## Transverse speed of sound, maximum zone-centre phonon frequency without LO shift and elastic constant C13 for a set of crystals of space group I4/mmm

Listed here are the transverse speed of sound, maximum zone-centre phonon frequency without LO shift and elastic constant C13 of 14 crystals of space group I4/mmm. All values were obtained from PBEsol calculations run in the unnamed plane-wave code.

| crystal | transverse speed of sound (km/s) | max. phonon at Γ, no LO shift (cm⁻¹) | C13 (GPa) |
|---|---|---|---|
| Ca4As2O | 3.5 | 425.99 | 30.0 |
| Ti2MoN3 | 4.7 | 610.04 | 141.1 |
| LaFe2As2 | 2.8 | 329.13 | 96.2 |
| V3Pd2 | 2.6 | 328.38 | 171.3 |
| Ca4Bi2O | 2.4 | 312.80 | 26.3 |
| V7Cu | 2.8 | 304.56 | 154.3 |
| Ti3Pd2 | 2.6 | 263.51 | 127.2 |
| V4W3 | 1.9 | 312.61 | 185.3 |
| Ca4Sb2O | 3.0 | 342.07 | 28.4 |
| K2Na3Br5 | 1.8 | 190.11 | 6.8 |
| YSc2InP4 | 3.4 | 334.43 | 46.9 |
| ThFe2Si2 | 3.3 | 427.03 | 106.5 |
| Ti3Cu2 | 3.0 | 298.05 | 117.2 |
| Al4Co2CuRu | 3.9 | 391.94 | 147.5 |

Transverse speed of sound and maximum zone-centre phonon frequency without LO shift follow each other loosely: the crystals with a higher transverse speed of sound are mostly those with a higher maximum zone-centre phonon frequency without LO shift. Exceptions exist, such as Ti3Cu2 compared with V3Pd2. The transverse speed of sound of Ti3Cu2 (3.0 km/s) is higher than that of V3Pd2 (2.6 km/s), but its maximum zone-centre phonon frequency without LO shift (298.05 cm⁻¹) is lower than 328.38 cm⁻¹. The series Ca4As2O 425.99 cm⁻¹, Ca4Sb2O 342.07 cm⁻¹, Ca4Bi2O 312.80 cm⁻¹ differs only in one element, taken from successive rows of the same group. The maximum zone-centre phonon frequency without LO shift falls steadily along it. The highest maximum zone-centre phonon frequency without LO shift in the table is found for Ti2MoN3 (610.04 cm⁻¹), and the lowest maximum zone-centre phonon frequency without LO shift for K2Na3Br5 (190.11 cm⁻¹).